Calculations with LDA in GPAW 26.7.0 supply the band gaps of 13 crystals of space group P4mm, and the table collects the results. The structures used here were not relaxed with the same method but had been relaxed beforehand with r2SCAN+D3(BJ). The column for mean atomic mass stands apart from the rest, because it is determined by the formula rather than obtained from the calculations.

```
crystal  band gap (eV)  mean atomic mass (u)
MgGeO3            1.44                  29.0
CdSnO2            0.33                  65.8
CuSnO2            0.00                  53.6
MgZrO3            2.25                  32.7
MgHfO3            2.00                  50.2
SnPbO2            0.54                  89.5
MgSnO3            1.27                  38.2
MgTiO3            2.83                  24.0
In2BiAs           0.00                 128.4
MgSn3O4           1.05                  55.6
MgSn5O6           0.51                  59.5
MgSnO2            1.50                  43.8
CuSn3O4           0.00                  60.5
```

A clear group trend appears in MgTiO3 2.83 eV, MgZrO3 2.25 eV, MgHfO3 2.00 eV: as one element is exchanged for its heavier neighbour in the same group, the band gap drops at every step. On the whole, the mean atomic mass and the band gap move in opposite directions: where the mean atomic mass is higher, the band gap is mostly smaller, with some exceptions. Compare SnPbO2 with CuSnO2: SnPbO2 has the higher mean atomic mass, 89.5 u against 53.6 u, while its band gap of 0.54 eV is larger than the 0.00 eV of CuSnO2. Band gaps calculated with LDA are usually smaller than the measured ones.